# Change in volume per atom and distance to the site's neighbours for a set of antimony-doped crystals

Listed below are the change in volume per atom and distance to the site's neighbours of 11 antimony-doped crystals. All values were obtained from PBEsol calculations in VASP 6.6.1.

| crystal | crystal structure | defect | change in volume (%) | mean distance to neighbours (Å) |
|---|---|---|---|---|
| MgHgTeSe | R3m | Sb-doped, cell of 32 atoms | -0.517 | 2.7309 |
| Zn2TeS | R3m | Sb-doped, cell of 28 atoms | -0.464 | 2.5315 |
| SiGeSn | P3m1 | Sb-doped, cell of 24 atoms | 0.305 | 2.6235 |
| Cu3Sn | P6_3/mmc | Sb-doped, cell of 24 atoms | 0.523 | 2.7466 |
| BaNiSe2 | R-3m | Sb-doped, cell of 32 atoms | 0.727 | 2.5702 |
| SiSn | R3m | Sb-doped, cell of 30 atoms | 0.771 | 2.7063 |
| Li2GePbS4 | I-42m | Sb-doped, cell of 32 atoms | 2.188 | 2.4630 |
| GaP | zinc blende | Sb-doped, cell of 32 atoms | 2.239 | 2.5614 |
| BaSrTiSnO6 | I-4 | Sb-doped, cell of 40 atoms | 2.358 | 2.0490 |
| Al2CS | R3m | Sb-doped, cell of 28 atoms | 3.470 | 2.5491 |
| CdGeO3 | R-3c | Sb-doped, cell of 40 atoms | 3.528 | 2.0169 |

The largest distance to the site's neighbours in the table is found for Sb-doped Cu3Sn, with 2.7466 Å. The smallest distance to the site's neighbours is that of Sb-doped CdGeO3, with 2.0169 Å. Crystals with a larger change in volume per atom tend to have a smaller distance to the site's neighbours, although not without exception. An exception is Sb-doped SiSn: its change in volume per atom is larger than that of Sb-doped Zn2TeS (0.771 % against -0.464 %), yet its distance to the site's neighbours is larger (2.7063 Å against 2.5315 Å). Sb-doped Al2CS and Sb-doped Li2GePbS4 also depart from the trend. Sb-doped Al2CS has the larger change in volume per atom (3.470 % against 2.188 %) but the larger distance to the site's neighbours (2.5491 Å against 2.4630 Å). For Sb-doped Al2CS and Sb-doped CdGeO3, the change in volume per atom differs only slightly (3.470 % against 3.528 %), whereas the distance to the site's neighbours differs considerably (2.5491 Å against 2.0169 Å).